I calculated the density and volume per atom of 15 crystals of space group P-6m2 with PBEsol, using VASP 6.6.1, and collected the results in the table below. The mean atomic mass is not a result of the calculations. It follows directly from each formula.

<table>
<tr><th>crystal</th><th>mean atomic mass (u)</th><th>density (g/cm³)</th><th>volume per atom (Å³)</th></tr>
<tr><td>Mg5ZnO6</td><td>23.6</td><td>3.527</td><td>11.100</td></tr>
<tr><td>Mg3SeS2</td><td>36.0</td><td>3.218</td><td>18.575</td></tr>
<tr><td>RbLi2CuS2</td><td>37.8</td><td>3.226</td><td>19.477</td></tr>
<tr><td>LiMg4As3</td><td>41.1</td><td>3.211</td><td>21.266</td></tr>
<tr><td>AlCo6P4</td><td>45.9</td><td>6.992</td><td>10.891</td></tr>
<tr><td>Na6BiP</td><td>47.2</td><td>2.933</td><td>26.745</td></tr>
<tr><td>Sc2GaAs2P</td><td>56.7</td><td>3.828</td><td>24.615</td></tr>
<tr><td>TaNb5C6</td><td>59.8</td><td>8.759</td><td>11.335</td></tr>
<tr><td>Al5CuRu4</td><td>60.3</td><td>7.295</td><td>13.721</td></tr>
<tr><td>LiIn3Co6Sb3</td><td>82.3</td><td>8.863</td><td>15.426</td></tr>
<tr><td>Ru4SiGe</td><td>84.2</td><td>10.448</td><td>13.377</td></tr>
<tr><td>TaCo4Mo</td><td>85.4</td><td>11.957</td><td>11.865</td></tr>
<tr><td>Cu6AgPt</td><td>85.5</td><td>11.352</td><td>12.511</td></tr>
<tr><td>NbRh6Mo</td><td>100.8</td><td>11.962</td><td>13.991</td></tr>
<tr><td>La2AgPtGe2</td><td>121.0</td><td>8.995</td><td>22.337</td></tr>
</table>

As a rule, the mean atomic mass is higher where the density is higher, though not in every case. Mg5ZnO6 has a higher density than Na6BiP (3.527 g/cm³ against 2.933 g/cm³), yet its mean atomic mass is lower (23.6 u against 47.2 u). Na6BiP has heavier atoms than Mg5ZnO6 and is still the less dense of the two. This follows from the volumes per atom, 26.745 Å³ for Na6BiP and 11.100 Å³ for Mg5ZnO6: density is mean atomic mass over volume per atom, and the volume difference outweighs the mass difference.